Using ABINIT with WC, I obtained density, density of states near the Fermi level and Fermi velocity for 11 crystals of the CsCl type. These are listed in the table.

```
crystal  density (g/cm³)  DOS within 0.2 eV of the Fermi level (states/eV per atom)  mean Fermi velocity (×10⁵ m/s)
YMg                  3.5                                                       1.24                             2.9
YZn                  5.9                                                       1.14                             2.9
TaRu                15.0                                                       1.50                             3.1
AgPt                15.8                                                       1.22                             3.2
NbRu                10.3                                                       1.52                             3.2
YHg                  9.7                                                       1.03                             3.6
YTl                  9.3                                                       0.70                             3.7
ZrRu                 9.4                                                       0.30                             6.2
HfRu                14.0                                                       0.22                             6.5
TiRu                 8.7                                                       0.27                             6.6
AlPt                12.8                                                       0.34                             9.4
```

Comparing the density with the Fermi velocity, I find no consistent pattern.